### Results for films with (010) faces: electron affinity, band gap and ionisation energy

For 16 films with (010) faces, I calculated the electron affinity, band gap and ionisation energy with HSE06@PBE, using GPAW 26.7.0. The values are collected below. The crystal structures had been relaxed with PBEsol before these calculations.

\begin{tabular}{lrrrrr}
\hline
crystal & crystal structure & film & electron affinity (eV) & band gap (eV) & ionisation energy (eV) \\
\hline
LaYO3(010) & – & 8 Å, La at the surface & 1.1 & 4.31 & 5.42 \\
GaIn2AsP2(010) & Imm2 & 6.1 Å & 4.3 & 0.98 & 5.24 \\
Ga5AsP4(010) & Cm & 5.8 Å & 4.7 & 1.00 & 5.74 \\
Ge2N2O(010) & Cc & 8.1 Å & 4.4 & 3.13 & 7.48 \\
SrCa3O4(010) & C2/m & 6.9 Å & 1.2 & 3.53 & 4.76 \\
Al3AsP2(010) & Imm2 & 17.6 Å & 4.3 & 1.64 & 5.94 \\
Si2N2O(010) & Cmc2\_1 & 11.0 Å & 2.9 & 4.63 & 7.54 \\
AlGaS3(010) & C2/m & 3.6 Å & 3.8 & 2.55 & 6.37 \\
Ga4Se5S(010) & – & 12 Å, S at the surface & 3.8 & 2.18 & 5.99 \\
ZrHfO4(010) & P2\_1/m & 6.9 Å & 1.8 & 6.29 & 8.06 \\
KAgO2(010) & P2\_1/c & 3.7 Å & 2.3 & 2.96 & 5.27 \\
BaSnS2(010) & P2\_1/c & 18.0 Å & 1.7 & 2.35 & 4.07 \\
GaIn4AsP4(010) & Cm & 4.1 Å & 3.5 & 2.31 & 5.77 \\
Li5BrCl4(010) & Immm & 10.3 Å & 1.0 & 6.00 & 7.01 \\
MgSnO2(010) & P2\_1/m & 7.0 Å & 2.6 & 2.73 & 5.33 \\
SnPb2TeSe2(010) & Imm2 & 9.3 Å & 3.6 & 0.73 & 4.37 \\
\hline
\end{tabular}

On the whole, the band gap runs against the electron affinity: where the electron affinity is larger, the band gap is usually smaller. Compare Ge2N2O(010) with GaIn4AsP4(010). The electron affinity is 4.4 eV for Ge2N2O(010) and 3.5 eV for GaIn4AsP4(010), so it is larger for Ge2N2O(010), yet the band gap of Ge2N2O(010), 3.13 eV, is larger than the 2.31 eV of GaIn4AsP4(010). The same departure from the tendency appears for Si2N2O(010) and BaSnS2(010). Although Si2N2O(010) has the larger electron affinity of the two (2.9 eV versus 1.7 eV), its band gap is larger: 4.63 eV against 2.35 eV. Of the crystals listed, 4 contain phosphorus. Their mean band gap is 1.48 eV, while the others have a mean of 3.45 eV. SnPb2TeSe2(010) shows the smallest band gap (0.73 eV), and ZrHfO4(010) the largest (6.29 eV).